The table lists the surface energy and mean nearest-neighbour distance of 7 films that contain indium, calculated with PET-MAD-S 1.6 in UPET.

```
crystal           crystal structure    film  surface energy (J/m²)  mean nearest-neighbour distance (Å)
GaInN2(010)                      Cm   5.0 Å                  1.614                               1.9417
Y2Sc2InN5(110)               I4/mmm   9.5 Å                  1.076                               2.2544
GaInSe2(110)                 P4/mmm   5.7 Å                  0.209                               2.6798
Ga2In3As2P3(010)                 Cm   4.1 Å                  0.547                               2.3883
Ga2InN3(10-10)                P-3m1  10.7 Å                  1.603                               1.9424
AlInP2(110)                   I-42d   6.0 Å                  0.911                               2.3805
In5As4N(11-20)                  R3m   8.5 Å                  0.416                               2.4659
```

GaInSe2(110) has the largest mean nearest-neighbour distance, 2.6798 Å, and GaInN2(010) the smallest, 1.9417 Å. Sorted by mean nearest-neighbour distance, the crystals stand in exactly the reverse order to that by surface energy.